Here are 10 crystals that contain arsenic with their minimum direct gap and effective hole mass, calculated with revPBE using GPAW. All structures had been relaxed beforehand with PBEsol. The mean atomic mass in the table is not a calculated result. It follows directly from the formula. One caveat: calculations like these can't show that every crystal here can be made, and some exist only on paper.

```
crystal            minimum direct gap (eV)  mean atomic mass (u)  hole mass (mₑ)
Al3AsP2 (P3m1)                         2.5                  36.3            0.32
Al3As2P (Imm2)                         1.6                  43.6            0.28
Al6Sb2AsP3 (Pm)                        0.8                  47.8            0.28
Al3Ga2AsP4 (Cm)                        2.0                  41.9            0.28
B6Sb2AsP3 (Pm)                         0.7                  39.7            0.26
B4SbAs2P (P-42m)                       1.0                  43.2            0.24
AlGa5As3P3 (Pmm2)                      1.5                  57.8            0.19
Ga6SbAsP4 (Pm)                         0.6                  61.6            0.18
AlGa2As3 (Imm2)                        1.1                  65.2            0.15
Ga3As2P (Imm2)                         1.1                  65.0            0.14
```

Al3AsP2 has the largest effective hole mass in the table, at 0.32 mₑ, and Ga3As2P the smallest, at 0.14 mₑ. On the whole, the effective hole mass falls as the mean atomic mass rises in this table. Al3As2P and B6Sb2AsP3 go the other way. The mean atomic mass is 43.6 u for Al3As2P and 39.7 u for B6Sb2AsP3, so higher for Al3As2P, but the effective hole mass of Al3As2P is larger, 0.28 mₑ against 0.26 mₑ. A mean effective hole mass of 0.19 mₑ holds for the 5 crystals that contain gallium, compared with 0.28 mₑ for the others.